### Crystals of space group P6/mmm: densities

For 18 crystals of space group P6/mmm, the densities were calculated with r2SCAN in VASP and collected in the table below. The column of mean atomic masses was obtained from the formulas, not from the calculations.

```
crystal  mean atomic mass (u)  density (g/cm³)
S                          32             2.25
Sc                         45             3.02
Rb2Ag                      93             3.38
SnP2                       60             5.01
SnSe                       99             5.77
Al2Ru                      52             6.13
As2Se                      76             6.23
CdTe                      120             6.31
Sb                        122             7.05
Te                        128             7.24
MoSb2                     113             8.57
CoSn                       89             8.87
PbO2                       80             9.66
Hg2S                      144             9.95
Cd2Ru                     109            10.26
TaAs                      128            10.61
Bi                        209            11.01
Re                        186            20.72
```

- Crystals with a higher density tended to have a higher mean atomic mass as well.
- An exception was PbO2: its density of 9.66 g/cm³ was higher than the 6.31 g/cm³ of CdTe, yet its mean atomic mass, 80 u, was lower than that of CdTe, 120 u.
- The lower density of CdTe compared with PbO2 came from the larger volume per atom of CdTe, 31.6 Å³ against 13.7 Å³. This outweighed its heavier atoms.
- The highest density was calculated for Re, at 20.72 g/cm³, and the lowest density for S, at 2.25 g/cm³.